**Crystals of space group Amm2: formation energy and mean nearest-neighbour distance**

This table holds calculated formation energy and mean nearest-neighbour distance for 12 crystals of space group Amm2. The calculations used MACE-MPA-0 as implemented in MACE. The mean atomic mass requires no calculation beyond the formula.

```json
[
  {"crystal": "Ga3Au", "formation energy (eV/atom)": -0.070, "mean nearest-neighbour distance (Å)": 2.73, "mean atomic mass (u)": 102},
  {"crystal": "CaZn3Te4", "formation energy (eV/atom)": -0.638, "mean nearest-neighbour distance (Å)": 2.73, "mean atomic mass (u)": 93},
  {"crystal": "Al5Cu", "formation energy (eV/atom)": 0.004, "mean nearest-neighbour distance (Å)": 2.71, "mean atomic mass (u)": 33},
  {"crystal": "Ga2In2Sb3P", "formation energy (eV/atom)": -0.143, "mean nearest-neighbour distance (Å)": 2.61, "mean atomic mass (u)": 96},
  {"crystal": "CaZn3Se4", "formation energy (eV/atom)": -0.895, "mean nearest-neighbour distance (Å)": 2.53, "mean atomic mass (u)": 69},
  {"crystal": "ZrHfTi2S8", "formation energy (eV/atom)": -1.118, "mean nearest-neighbour distance (Å)": 2.49, "mean atomic mass (u)": 52},
  {"crystal": "Al2In2AsP3", "formation energy (eV/atom)": -0.401, "mean nearest-neighbour distance (Å)": 2.45, "mean atomic mass (u)": 56},
  {"crystal": "CaZn3S4", "formation energy (eV/atom)": -0.991, "mean nearest-neighbour distance (Å)": 2.39, "mean atomic mass (u)": 46},
  {"crystal": "ZrHfPb2O6", "formation energy (eV/atom)": -2.653, "mean nearest-neighbour distance (Å)": 2.15, "mean atomic mass (u)": 78},
  {"crystal": "SnPbO3", "formation energy (eV/atom)": -1.530, "mean nearest-neighbour distance (Å)": 2.12, "mean atomic mass (u)": 75},
  {"crystal": "MgCd2SnO4", "formation energy (eV/atom)": -1.475, "mean nearest-neighbour distance (Å)": 2.08, "mean atomic mass (u)": 54},
  {"crystal": "ZrHf2GeO8", "formation energy (eV/atom)": -3.062, "mean nearest-neighbour distance (Å)": 1.96, "mean atomic mass (u)": 54}
]
```

Of all entries, Al5Cu shows the highest formation energy (0.004 eV/atom) and ZrHf2GeO8 the lowest formation energy (-3.062 eV/atom). In most cases, the mean nearest-neighbour distance is larger where the formation energy is higher.

One case against the trend: for Ga2In2Sb3P the formation energy is -0.143 eV/atom and the mean nearest-neighbour distance is 2.61 Å, for CaZn3Te4 the formation energy is -0.638 eV/atom and the mean nearest-neighbour distance is 2.73 Å. The higher formation energy here comes with the smaller mean nearest-neighbour distance. Mean formation energy: -2.180 eV/atom for the 4 crystals that contain oxygen, -0.531 eV/atom for the rest.